Density of states near the Fermi level and work function across a set of films with (100) faces

For 7 films with (100) faces, the table gives the density of states near the Fermi level and work function obtained from LDA calculations in Quantum ESPRESSO. All calculations start from structures previously relaxed with PBEsol.

```
crystal         crystal structure                     film  DOS within 0.2 eV of the Fermi level (states/eV per atom)  work function (eV)
ZrHf3Si4(100)                   –  14 Å, Zr at the surface                                                       0.55               2.924
ZrTi(100)                       –   8 Å, Ti at the surface                                                       1.40               3.427
Sc2InNiPd(100)                  –   7 Å, Pd at the surface                                                       0.72               3.757
BaCo2Ge2(100)              I4/mmm                    9.9 Å                                                       0.79               3.984
Ti2SiGe3(100)                  C2                    8.6 Å                                                       0.53               4.470
GaSb(100)                       –  14 Å, Sb at the surface                                                       0.44               4.542
InAu3(100)                   Pmmn                    9.4 Å                                                       0.37               5.182
```

- The work function ranges from 2.924 eV for ZrHf3Si4(100) to 5.182 eV for InAu3(100).
- Crystals with a larger work function mostly have a lower density of states near the Fermi level.
- With a work function of 3.984 eV, BaCo2Ge2(100) exceeds ZrHf3Si4(100) (2.924 eV) in this respect, yet the density of states near the Fermi level of BaCo2Ge2(100), 0.79 states/eV per atom, is higher than that of ZrHf3Si4(100), 0.55 states/eV per atom.